Entries: 12 crystals of space group P-6m2. Columns: longitudinal speed of sound, elastic constant C12 and Young's modulus, as calculated with PET-MAD-S 1.6 in UPET 0.3.1.

```
crystal    longitudinal speed of sound (km/s)  C12 (GPa)  Young's modulus (GPa)
TiTaN2                                    7.1      166.3                 482.56
Zr3HfN4                                   7.2      102.7                 410.23
TaMo2CN2                                  6.8      179.7                 406.49
Ti4AlSiN2                                 8.3       58.2                 276.12
Ti4InSnC2                                 6.2       68.4                 215.65
TaNbRuC                                   5.5      122.2                 214.74
TiAl2Ag                                   5.5       65.1                 128.72
SrMgSi                                    5.1       31.4                  62.77
MgHgSe2                                   3.3       60.2                  37.48
Ba2Na2CS                                  3.6       46.5                  36.54
Ba2Ag2CS                                  2.9       50.5                  33.03
Cs4PCl                                    2.2       20.2                  14.64
```

The longitudinal speed of sound spans 2.2 km/s (Cs4PCl) to 8.3 km/s (Ti4AlSiN2). Crystals with a higher longitudinal speed of sound mostly have a higher Young's modulus. The comparison between Ti4AlSiN2 and TiTaN2 breaks the pattern. The longitudinal speed of sound is 8.3 km/s for Ti4AlSiN2 and 7.1 km/s for TiTaN2, but the Young's modulus of Ti4AlSiN2, 276.12 GPa, is lower than the 482.56 GPa found for TiTaN2. Mean longitudinal speed of sound: 7.3 km/s for the 4 crystals that contain nitrogen, 4.3 km/s for the rest. These calculations do not show whether all of these crystals can be made, and some exist only on paper.